A table of maximum gap near the Fermi level and maximum atomic spin moment for point defects in crystals that contain bromine

Below are the maximum gap near the Fermi level and maximum atomic spin moment of 12 point defects in crystals that contain bromine, obtained from PBE calculations in CP2K 2026.2.

```
crystal	crystal structure	defect	max. gap near the Fermi level (eV)	max. spin moment of an atom (μB)
NaLiBrCl	R3m	Li vacancy, cell of 27 atoms	4.5	0.2
Na4BrCl3	Immm	Br vacancy, −0.75% biaxial strain in the (100) plane, cell of 31 atoms	3.4	0.2
Na3BrO	Pm-3m	Te-doped, cell of 40 atoms	1.8	0.3
CaPdBr6	R-3	Ir-doped, cell of 32 atoms	0.4	0.4
Rb2PtBr6	Fm-3m	Br vacancy, cell of 35 atoms	0.4	0.5
MoBr2O2	–	25% Cl, sheet	0.9	0.6
AuBr	Fddd	6.25% S, +2% biaxial strain in the (110) plane	1.6	0.7
Li3BrCl2	P3m1	Se-doped, cell of 48 atoms	3.6	0.9
CsBr	I4/mmm	H interstitial, −1.5% biaxial strain in the (001) plane, cell of 33 atoms	2.4	0.9
PbBr2	–	25% Sb, sheet	1.1	0.9
Li2BrCl	P4/mmm	Mg-doped, cell of 32 atoms	4.1	0.9
Na6BrCl5	Cmmm	Pb-doped, cell of 24 atoms	3.4	1.0
```

Across the table, the maximum atomic spin moment varies without evident dependence on the maximum gap near the Fermi level. The 4 crystals that contain sodium have a mean maximum atomic spin moment of 0.4 μB, the others one of 0.7 μB.